This table lists the change in volume per atom, distance to the site's neighbours and substitution energy of 8 point defects in crystals that contain gallium. We calculate all values with MACE-MPA-0 in MACE 0.3.16.

```
crystal    crystal structure                                                            defect  change in volume (%)  mean distance to neighbours (Å)  substitution energy (eV)
GaAs                   I-4m2  S-doped, −3% biaxial strain in the (001) plane, cell of 32 atoms                  -0.5                            2.466                     -0.25
GaSb             zinc blende                                        Te-doped, cell of 32 atoms                   0.3                            2.781                     -0.22
GaIn2As2P               Imm2                                        Cd-doped, cell of 30 atoms                  -0.1                            2.653                      0.28
GaAl3As4                  Cm                                        Si-doped, cell of 32 atoms                  -1.3                            2.414                      0.72
GaAlN2                  P3m1                                        Ge-doped, cell of 32 atoms                   0.4                            1.903                      1.10
Ga3InN4                 P3m1                                        Sn-doped, cell of 32 atoms                   2.2                            2.092                      1.53
AlGa5As6                  R3                                         C-doped, cell of 24 atoms                  -4.0                            2.070                      2.49
InGaZnO4                 R3m                                        Ir-doped, cell of 49 atoms                  -0.9                            2.079                      3.03
```

S-doped GaAs shows the lowest substitution energy (-0.25 eV), while Ir-doped InGaZnO4 shows the highest (3.03 eV). A larger distance to the site's neighbours generally goes with a lower substitution energy in this table.

Ir-doped InGaZnO4 breaks the pattern relative to Ge-doped GaAlN2. Its distance to the site's neighbours is larger (2.079 Å against 1.903 Å), while its substitution energy is higher (3.03 eV against 1.10 eV). Sn-doped Ga3InN4 and Ir-doped InGaZnO4 match closely in distance to the site's neighbours (2.092 Å against 2.079 Å) and still differ clearly in substitution energy (1.53 eV against 3.03 eV).

Neutral defects only: the energies count atoms as exchanged with the pure elements.